**Crystals of space group Fm-3m: band gap and effective electron mass**

For 7 crystals of space group Fm-3m, the band gap and effective electron mass were calculated with vdW-DF-C09 using SIESTA 5.4.2. The results are collected in the following table. The geometries were not relaxed in these calculations but taken from an earlier relaxation with PBEsol. Unlike the other columns, the mean atomic mass is not obtained from the calculations but from the composition.

| crystal | band gap (eV) | mean atomic mass (u) | electron mass (mₑ) |
|---|---|---|---|
| Na2ScInF6 | 2.58 | 32.0 | 0.8 |
| La2TiZnO6 | 2.45 | 48.7 | 0.6 |
| YTaGe2O6 | 1.26 | 51.1 | 0.3 |
| ZrSnPb2O6 | 2.47 | 72.0 | 0.3 |
| TaAlGe2O6 | 1.97 | 44.9 | 0.3 |
| LuTaGe2O6 | 1.15 | 59.7 | 0.3 |
| ScInAg2F6 | 0.39 | 49.0 | 0.2 |

Of the crystals in the table, Na2ScInF6 has the largest band gap (2.58 eV) and ScInAg2F6 the smallest (0.39 eV). A larger effective electron mass generally goes together with a larger band gap in this table. The tendency does not hold for La2TiZnO6 and ZrSnPb2O6. Although the effective electron mass of La2TiZnO6 is larger (0.6 mₑ, compared with 0.3 mₑ), its band gap of 2.45 eV is smaller than the 2.47 eV of ZrSnPb2O6.